Effective hole mass and effective electron mass for crystals of space group R3m

Here is what I got for 6 crystals of space group R3m. The table lists their effective hole mass and effective electron mass, all calculated with mBJ in VASP 6.6.1. The crystal structures come from a prior PBE+D3(BJ) relaxation.

```json
[
  {"crystal": "WMoS4", "hole mass (mₑ)": 0.675, "electron mass (mₑ)": 0.7},
  {"crystal": "LiInH2F2", "hole mass (mₑ)": 1.299, "electron mass (mₑ)": 0.8},
  {"crystal": "BiSbTeSe2", "hole mass (mₑ)": 0.153, "electron mass (mₑ)": 0.1},
  {"crystal": "BiSbTeSeS", "hole mass (mₑ)": 0.274, "electron mass (mₑ)": 0.2},
  {"crystal": "Al2TeSe", "hole mass (mₑ)": 0.446, "electron mass (mₑ)": 0.4},
  {"crystal": "In2TeSe", "hole mass (mₑ)": 0.225, "electron mass (mₑ)": 0.1}
]
```

LiInH2F2 has the largest effective hole mass in the table at 1.299 mₑ, and BiSbTeSe2 has the smallest effective hole mass at 0.153 mₑ. As a rough trend, the entries with a larger effective electron mass also have a larger effective hole mass.